### Elastic constant C13 and estimated Vickers hardness of crystals that contain gallium

This page collects calculated elastic constant C13 and estimated Vickers hardness for 11 crystals that contain gallium. The calculations used PET-OMat-S in UPET.

| crystal | C13 (GPa) | estimated Vickers hardness (GPa) |
|---|---|---|
| AlGa5Sb6 (R3) | 20 | 4.15 |
| AlGaIn2Sb4 (R3m) | 23 | 3.21 |
| Ga4In2Sb3As3 (P3m1) | 23 | 4.04 |
| Ga5SbAs4 (R3m) | 26 | 5.37 |
| Ga7Sb2As2P3 (R3m) | 29 | 5.42 |
| GaAlAs2 (R3m) | 29 | 5.98 |
| Ga2InP3 (P6_3mc) | 32 | 5.97 |
| Al3GaIn2P6 (P3m1) | 36 | 6.01 |
| Ga3As2P (I-4m2) | 45 | 6.11 |
| Ga2BAsP2 (I-4m2) | 60 | 8.21 |
| Al4GaIn7N12 (P3m1) | 74 | 10.60 |

On the whole, the estimated Vickers hardness is higher in crystals whose elastic constant C13 is higher. AlGaIn2Sb4 and AlGa5Sb6 go against this tendency. AlGaIn2Sb4 has the higher elastic constant C13 (23 GPa against 20 GPa), but its estimated Vickers hardness is lower (3.21 GPa against 4.15 GPa). The elastic constant C13 ranges from 20 GPa for AlGa5Sb6 to 74 GPa for Al4GaIn7N12.